### Elastic constant C13 and density of crystals of space group P4/mmm

For 10 crystals of space group P4/mmm, the elastic constant C13 and density given here were computed at the PBEsol level using VASP 6.6.1.

```
crystal,C13 (GPa),density (g/cm³)
MgHgS2,61.30,6.248
Ba2ZrSnO6,85.79,6.682
ZrTiC2,107.81,5.923
Sc5InN6,115.03,5.124
ZnNi,155.27,8.960
Mn2NiPt,158.26,11.552
AlPt5P,178.14,16.601
NiRuSi2,182.92,7.685
FePdPt2,190.59,16.138
TaCo2Ru,203.86,13.259
```

A higher elastic constant C13 usually goes with a higher density in this table. The trend does not hold for Sc5InN6 and MgHgS2. Although the elastic constant C13 of Sc5InN6 is higher (115.03 GPa compared with 61.30 GPa), its density of 5.124 g/cm³ is lower than the 6.248 g/cm³ of MgHgS2. Of all entries, AlPt5P shows the highest density (16.601 g/cm³). At the other end stands Sc5InN6, with 5.124 g/cm³. For the 3 entries that contain platinum, the density averages 14.764 g/cm³. The corresponding mean for the other entries is 7.697 g/cm³.